Listed below are the bulk modulus, longitudinal speed of sound, Young's modulus and Debye temperature of 10 crystals that contain cobalt, each of them calculated at the rigid-ion Morse level with LAMMPS.

| crystal | structure | bulk modulus (GPa) | longitudinal speed of sound (km/s) | Young's modulus (GPa) | elastic Debye temperature (K) |
|---|---|---|---|---|---|
| Zn2CoO3 | Imm2 | 140 | 5.801 | 99.7 | 375.6 |
| CaCr4CoO8 | F-43m | 171 | 7.165 | 125.8 | 474.3 |
| Cr3FeCo2O8 | R-3m | 180 | 7.325 | 194.6 | 574.8 |
| CrFe3Co2O8 | R-3m | 179 | 7.190 | 191.2 | 563.6 |
| MgCo5O6 | Cm | 117 | 5.804 | 90.6 | 385.3 |
| Mg5CoO6 | P3m1 | 117 | 7.002 | 81.3 | 446.1 |
| ZrTiCoNiO6 | R3 | 155 | 6.842 | 178.6 | 537.2 |
| Zn5CoO6 | P3m1 | 145 | 5.851 | 104.5 | 381.4 |
| LiAlCo2O4 | C2/m | 186 | 7.810 | 249.8 | 701.8 |
| ZnCoO2 | P3m1 | 133 | 5.740 | 99.4 | 378.2 |

In most cases, a crystal whose longitudinal speed of sound is higher than that of another also has the higher Debye temperature of the two, though some pairs depart from this pattern. The comparison between Zn2CoO3 and ZnCoO2 does not fit this picture. The longitudinal speed of sound of Zn2CoO3 is 5.801 km/s, higher than the 5.740 km/s of ZnCoO2, but the Debye temperature of Zn2CoO3 is lower, at 375.6 K compared with 378.2 K. Taken as a group, the 3 crystals that contain zinc show a mean longitudinal speed of sound of 5.797 km/s, compared with 7.020 km/s for the others. Of all the crystals listed, LiAlCo2O4 shows the highest longitudinal speed of sound (7.810 km/s), while the lowest longitudinal speed of sound belongs to ZnCoO2 (5.740 km/s).